This table contains 8 crystals that contain phosphorus together with their band gap, effective hole mass and effective electron mass. None of the values were taken from elsewhere, since I calculated all of them with PBE+D3(BJ) in SIESTA 5.4.2. Before these calculations, I had relaxed the crystal structures with PBE.

```
crystal      structure  band gap (eV)  hole mass (mₑ)  electron mass (mₑ)
Al4InAs2P3         R3m            1.4            0.31                0.35
Al5InAsP5           R3            1.9            0.42                0.34
GaBP2       I2_12_12_1            0.9            0.33                0.29
Al3In3AsP5          P1            1.5            0.30                0.23
AlGa2As2P         P3m1            0.9            0.16                0.08
Al2Ga3As4P         R3m            0.8            0.15                0.07
AlIn5AsP5           P1            0.8            0.19                0.07
Ga7As6P            R3m            0.4            0.07                0.03
```

The effective electron mass ranges from 0.03 mₑ for Ga7As6P to 0.35 mₑ for Al4InAs2P3. In general I found that a larger effective electron mass goes together with a larger effective hole mass, but not in every case.

I noticed at least one case that does not fit. With 0.35 mₑ, the effective electron mass of Al4InAs2P3 is larger than the 0.34 mₑ of Al5InAsP5, but the effective hole mass of Al4InAs2P3 is smaller, at 0.31 mₑ against 0.42 mₑ. For the 4 crystals that contain indium, I got a mean effective electron mass of 0.25 mₑ, compared with 0.12 mₑ for all other crystals in the table.